We calculated the mean nearest-neighbour distance and ionisation energy of 19 single layers. The calculations used PBE and were run in CP2K 2026.2.

| crystal | mean nearest-neighbour distance (Å) | ionisation energy (eV) |
|---|---|---|
| BaIF | 3.018 | 6.76 |
| GeSnSb4Te6Se2 | 2.949 | 5.07 |
| ZnGeI4 | 2.932 | 5.97 |
| BiSBr | 2.868 | 6.93 |
| SrCaCd2Br8 | 2.864 | 7.38 |
| Cd2Br3Cl | 2.769 | 7.50 |
| VTe2 | 2.733 | 5.02 |
| ZrHf2TeSe5 | 2.705 | 5.23 |
| Sn2Se3S | 2.702 | 6.27 |
| Hf2SnSe6 | 2.673 | 5.95 |
| LaClO | 2.657 | 7.26 |
| HfPtSe4 | 2.592 | 5.35 |
| PbF2 | 2.508 | 7.02 |
| GaSe | 2.479 | 5.82 |
| NbIrS4 | 2.427 | 5.15 |
| ZrHfSeS5 | 2.382 | 5.77 |
| TiO2 | 1.822 | 8.00 |
| P2O3 | 1.649 | 6.53 |
| InB2N3 | 1.572 | 5.24 |

Here the ionisation energy and the mean nearest-neighbour distance seem unrelated. Neither tracks the other in a clear way. With almost equal ionisation energies (5.15 eV and 5.24 eV), NbIrS4 and InB2N3 still differ clearly in mean nearest-neighbour distance: 2.427 Å against 1.572 Å. The largest mean nearest-neighbour distance belongs to BaIF, at 3.018 Å. The smallest belongs to InB2N3, at 1.572 Å.